# Computed density, bulk modulus, shear modulus and volume per atom of crystals of space group Cm

The table below lists density, bulk modulus, shear modulus and volume per atom for 9 crystals of space group Cm. These are calculated values, obtained with PET-OMat-S using UPET 0.3.1.

| crystal | density (g/cm³) | bulk modulus (GPa) | shear modulus (GPa) | volume per atom (Å³) |
|---|---|---|---|---|
| AlGa4InAs6 | 4.876 | 58.86 | 35.0 | 24.7 |
| AlInB6Sb4P4 | 4.832 | 71.83 | 37.8 | 17.6 |
| W2PN3 | 10.879 | 282.85 | 152.4 | 11.2 |
| Al2In4Sb3P3 | 4.635 | 50.14 | 26.2 | 29.0 |
| Al3Ga3As2N4 | 4.717 | 114.64 | 57.3 | 14.6 |
| Mg3Hg3Se5S | 5.417 | 44.10 | 15.1 | 28.1 |
| Al5AsP3N | 2.800 | 86.16 | 47.7 | 18.8 |
| Si21GeSn2 | 2.879 | 78.69 | 53.1 | 21.6 |
| AlGaIn4As3P3 | 4.654 | 57.29 | 30.9 | 26.0 |

At the top end of the volume per atom column sits Al2In4Sb3P3 with 29.0 Å³. At the bottom end sits W2PN3 with 11.2 Å³. In most cases, a crystal whose bulk modulus is higher has a volume per atom that is smaller. The trend does not hold everywhere. Al2In4Sb3P3 has a higher bulk modulus than Mg3Hg3Se5S (50.14 GPa vs. 44.10 GPa), and still its volume per atom (29.0 Å³) is larger than that of Mg3Hg3Se5S (28.1 Å³). Among the crystals, 3 contain nitrogen. Their average volume per atom is 14.9 Å³, against 24.5 Å³ for the rest of the table.